Below are the effective hole mass and effective electron mass of 11 sheets that contain tin. All values were calculated with LDA in GPAW. The crystal structures had been relaxed with PBE+D3(BJ) before these calculations.

\begin{tabular}{lrrr}
\hline
crystal & form & hole mass (mₑ) & electron mass (mₑ) \\
\hline
Sn3Se5S & 2 layers & 0.354 & 0.3 \\
GeSn2Se4S2 & single layer & 0.367 & 0.3 \\
GeSn3Se4S4 & 2 layers & 0.607 & 0.3 \\
SnSeS & 4 layers & 0.451 & 0.3 \\
Sn2SeS3 & single layer & 0.439 & 0.3 \\
SnS2 & 5 layers & 1.750 & 0.4 \\
GeSnS4 & 2 layers & 0.515 & 0.4 \\
PtSnSeS3 & single layer & 0.491 & 0.5 \\
TiSn2S6 & single layer & 0.288 & 0.7 \\
PtSnSe2S2 & 3 layers & 0.516 & 0.9 \\
HfSn2S6 & 2 layers & 0.374 & 1.2 \\
\hline
\end{tabular}

The effective hole mass ranges from 0.288 mₑ for TiSn2S6 to 1.750 mₑ for SnS2. For these crystals, knowing the effective electron mass says little about the effective hole mass.